## Oxygen vacancies: defect formation energy and maximum gap near the Fermi level

Each row of the table is one of 10 oxygen vacancies. The columns give the defect formation energy and maximum gap near the Fermi level. All entries were obtained with PBEsol in GPAW 26.7.0.

```
crystal    crystal structure                                                                              defect  defect formation energy (eV)  max. gap near the Fermi level (eV)
MgZn5O6                 P3m1                                           O vacancy (site 1 of 6), cell of 35 atoms                          3.84                                1.30
ScTaPb2O6               Amm2                                          O vacancy (next to 2 Sc), cell of 29 atoms                          4.81                                1.51
TiSnPb2O6               I4mm                                           O vacancy (site 2 of 3), cell of 29 atoms                          3.07                                1.73
SnSiO4                  Cmmm  O vacancy (4-fold site), +1.5% biaxial strain in the (010) plane, cell of 23 atoms                          3.83                                2.05
SrTiO3      cubic perovskite                                                         O vacancy, cell of 39 atoms                          5.34                                2.09
Mg4SiGeO8               P3m1                                           O vacancy (site 2 of 4), cell of 27 atoms                          5.89                                2.15
ZnSiO3                   R32                                           O vacancy (2-fold site), cell of 39 atoms                          5.97                                2.19
ZrHfTi2O8                I-4                                           O vacancy (site 1 of 2), cell of 23 atoms                          5.54                                2.27
LaLuO3                 P-3m1                                          O vacancy (12-fold site), cell of 29 atoms                          6.23                                2.52
Mg4ZnO5                 C2/m                                 O vacancy (next to 4 Mg and 2 Zn), cell of 29 atoms                          5.53                                2.81
```

Crystals with a larger maximum gap near the Fermi level mostly have a higher defect formation energy as well. Compare the O vacancy in Mg4ZnO5 with the O vacancy in ZnSiO3. The O vacancy in Mg4ZnO5 has the larger maximum gap near the Fermi level of the two, 2.81 eV against 2.19 eV. Its defect formation energy is still lower, 5.53 eV against 5.97 eV. This pair is an exception.

The O vacancy in TiSnPb2O6 and the O vacancy in MgZn5O6 likewise contradict the tendency. Of the two, the O vacancy in TiSnPb2O6 has the larger maximum gap near the Fermi level (1.73 eV versus 1.30 eV). The defect formation energy of the O vacancy in TiSnPb2O6 (3.07 eV) is still lower than that of the O vacancy in MgZn5O6 (3.84 eV). The O vacancy in Mg4ZnO5 has the largest maximum gap near the Fermi level of the table, 2.81 eV. The O vacancy in MgZn5O6 has the smallest, 1.30 eV. The maximum gap near the Fermi level is almost equal for the O vacancy in SnSiO4 and the O vacancy in SrTiO3, at 2.05 eV and 2.09 eV. The defect formation energy is not. It is 3.83 eV for the O vacancy in SnSiO4 and 5.34 eV for the O vacancy in SrTiO3. Each defect is neutral. Its energy counts exchanged atoms against the pure elements.